Maximum zone-centre phonon frequency without LO shift and lattice parameter a across crystals of space group P3m1 that contain sulfur

What the table holds is the maximum zone-centre phonon frequency without LO shift and lattice parameter a of 20 crystals of space group P3m1 that contain sulfur, and every value comes from a PBE+D3(BJ) calculation run in GPAW. Here the calculations say nothing about whether each crystal can be made. Some of them exist only on paper.

```
crystal,"max. phonon at Γ, no LO shift (cm⁻¹)",a (Å)
In4Te2SeS,229,4.1379
In4Se3S,260,3.9870
Ga4Te3S,294,3.9751
In8Se5S3,272,3.9670
Ga4Te2SeS,299,3.9000
Ga3InSe3S,322,3.7918
Al4TeSe2S,461,3.7711
SnSeS,308,3.7485
GaInS2,331,3.7305
Al4TeSeS2,468,3.7263
ZrHf2Se5S,313,3.7075
Sn2SeS3,339,3.7061
HfSnSe2S2,327,3.7033
Hf2Se3S,303,3.6897
Ga3InS4,356,3.6679
Ga4SeS3,359,3.6492
Al2SeS,480,3.6401
ZrPtS4,341,3.5883
ZrTiS4,365,3.5137
WMoTeS3,452,3.2279
```

If we look down the maximum zone-centre phonon frequency without LO shift column, Al2SeS has the highest maximum zone-centre phonon frequency without LO shift, 480 cm⁻¹, while In4Te2SeS has the lowest maximum zone-centre phonon frequency without LO shift, 229 cm⁻¹. Broadly, crystals with a larger lattice parameter a have a lower maximum zone-centre phonon frequency without LO shift, though not every pair follows this. Take Al4TeSe2S and Hf2Se3S, though. The lattice parameter a of Al4TeSe2S is larger, 3.7711 Å to 3.6897 Å, but its maximum zone-centre phonon frequency without LO shift, at 461 cm⁻¹, is higher than the 303 cm⁻¹ of Hf2Se3S. Look at SnSeS and Al4TeSeS2. Their lattice parameter a is nearly the same (3.7485 Å, 3.7263 Å), but the maximum zone-centre phonon frequency without LO shift is not: 308 cm⁻¹ for SnSeS, 468 cm⁻¹ for Al4TeSeS2.